## Values of distance to the site's neighbours and density of states near the Fermi level for point defects in crystals that contain copper

Calculated distance to the site's neighbours and density of states near the Fermi level are given here for 17 point defects in crystals that contain copper. The method is PBEsol, and the program is the unnamed code.

```
crystal,crystal structure,defect,mean distance to neighbours (Å),DOS within 0.4 eV of the Fermi level (states/eV per atom)
Cu2GeS3,Imm2,"Se-doped, cell of 30 atoms",2.37,0.1
Al2Ni3Cu3,P-4m2,"Pd-doped, cell of 32 atoms",2.57,0.4
Nb2Cu3O8,P-1,"Mo-doped, cell of 26 atoms",1.95,0.3
InCu3O2,R-3m,8.33% Pb,2.47,0.2
SrCu5,P6/mmm,25% Zr,3.06,0.5
CoCuSi2,Pmc2_1,12.5% Pt,2.44,0.3
CoCu3,Cmcm,4.17% Au,2.59,0.7
Co2CuS4,spinel,"Ag-doped, cell of 28 atoms",2.36,0.5
Cu2PS4,I-42m,"As-doped, cell of 56 atoms",2.21,0.7
Cu2Sb,P4/nmm,"Pb-doped, cell of 24 atoms",2.81,0.3
CaCuO2,P4/mmm,"Sc-doped, cell of 32 atoms",2.31,0.2
Cu3Pd,R-3m,"25% Zn, −1% biaxial strain in the (111) plane",2.55,0.3
Ti2CuAuSi4,P-4m2,"Hf-doped, cell of 32 atoms",2.81,0.4
AlCu,C2/m,5% Hg,2.74,0.2
Co3Ni4Cu3,P3m1,25% Pd,2.58,0.9
Ni2Cu3,R-3m,7.14% Pt,2.54,0.8
Cu3Sn,P6_3/mmc,"In-doped, cell of 24 atoms",2.73,0.3
```

In this table the distance to the site's neighbours and the density of states near the Fermi level show no clear relation.